Table of electron affinity and minimum direct gap for films that contain oxygen

The table below lists electron affinity and minimum direct gap for 9 films that contain oxygen, calculated with r2SCAN in VASP. Before the calculations, each structure was relaxed with PBEsol.

\begin{tabular}{lrrrr}
\hline
crystal & crystal structure & film & electron affinity (eV) & minimum direct gap (eV) \\
\hline
HfTiO4(010) & P2\_1/m & 7.7 Å & 3.439 & 4.3 \\
HfTeO(11-20) & P3m1 & 8.8 Å & 4.380 & 1.5 \\
In2O3(0001) & R-3c & 7.3 Å & 4.836 & 2.2 \\
Zn3CdO4(11-20) & P3m1 & 6.6 Å & 4.656 & 1.5 \\
MgGeO3(0001) & R-3 & 4.6 Å & 1.320 & 4.1 \\
TiO2(001) & rutile & 7.4 Å & 4.020 & 2.0 \\
La2O3(0001) & P-3m1 & 18.1 Å & 1.302 & 4.4 \\
ZrO2(100) & P4\_2/nmc & 7.2 Å & 2.169 & 4.0 \\
ZrTiO4(100) & I-4m2 & 7.8 Å & 3.646 & 3.7 \\
\hline
\end{tabular}

The table shows a tendency for electron affinity to be smaller where minimum direct gap is larger. In2O3(0001) and HfTeO(11-20) do not fit this pattern. Minimum direct gap is larger for In2O3(0001) (2.2 eV against 1.5 eV), while its electron affinity is larger (4.836 eV against 4.380 eV).